Below are 11 crystals of two elements with their mean nearest-neighbour distance, Drude plasma energy and phonon-limited resistivity at 300 K. The values come from calculations with PBEsol, run in the unnamed plane-wave code.

```
crystal	structure	mean nearest-neighbour distance (Å)	Drude plasma energy (eV)	resistivity from phonons at 300 K (μΩ cm)
Y4O	Pm-3m	2.64	3.78	50
Ta2Be	I4/mcm	2.51	4.36	36
NbRe	Cmme	2.69	6.83	29
AgRu3	I4/mmm	2.67	6.22	25
PtGe2	Pnnm	2.50	4.32	25
LiPt2	cubic Laves	2.75	5.59	16
HfN	NiAs type	2.25	5.44	14
AlAu5	P-62m	2.82	7.44	10
Pt2Rh	I4/mmm	2.71	8.28	9
In2Ag	antifluorite	2.84	8.00	8
YRh	CsCl type	2.93	4.37	7
```

The mean nearest-neighbour distance is largest for YRh (2.93 Å) and smallest for HfN (2.25 Å). The phonon-limited resistivity at 300 K and the mean nearest-neighbour distance tend to run opposite. A higher phonon-limited resistivity at 300 K usually comes with a smaller mean nearest-neighbour distance. NbRe and HfN go against this. The phonon-limited resistivity at 300 K of NbRe is higher, 29 μΩ cm against 14 μΩ cm. Yet its mean nearest-neighbour distance is larger, 2.69 Å against 2.25 Å.